Crystals that contain tantalum and their density of states near the Fermi level, minimum optical phonon frequency and Fermi velocity

The table below lists the density of states near the Fermi level, minimum optical phonon frequency and Fermi velocity of 13 crystals that contain tantalum, as calculated with PBE in Quantum ESPRESSO. The mean atomic mass given in the table is derived from the composition rather than from the calculations.

```
crystal,structure,DOS within 0.2 eV of the Fermi level (states/eV per atom),mean atomic mass (u),min. optical phonon at Γ (cm⁻¹),mean Fermi velocity (×10⁵ m/s)
Ta2CN,P-6m2,0.523,97.0,126.6,3.9
TiTaCo2,P4/mmm,0.842,86.7,115.0,2.7
TaCd3,Cu3Au type,0.385,129.5,103.3,5.2
TiTa,Cmmm,1.820,114.4,-33.6,3.5
TaW2,P-3m1,0.449,182.9,147.6,7.2
HfTaC2,P4/mmm,0.271,95.9,157.9,7.9
TaNbC2,P4/mmm,0.338,74.5,176.8,8.5
TaAl3,Cu3Au type,0.558,65.5,190.0,5.6
TiTaMo2,P4/mmm,1.272,105.2,117.1,4.4
TaCo3,Cu3Au type,0.943,89.4,168.1,2.6
TiTaCN,P4/mmm,0.353,63.7,210.3,7.8
TiTaCoRu,P4mm,0.723,97.2,126.5,2.9
TaNbP2,Imm2,0.181,84.0,157.0,3.6
```

The minimum optical phonon frequency is highest for TiTaCN, with 210.3 cm⁻¹, and lowest for TiTa, with -33.6 cm⁻¹. As a rule, those crystals whose minimum optical phonon frequency is higher have a mean atomic mass that is lower. Not every crystal fits. TaW2 has a higher minimum optical phonon frequency than TiTaCo2 (147.6 cm⁻¹ against 115.0 cm⁻¹), but a higher mean atomic mass (182.9 u against 86.7 u). A phonon frequency shown as negative in the table is in fact imaginary, and the occurrence of such a frequency means that this form of the structure is not stable.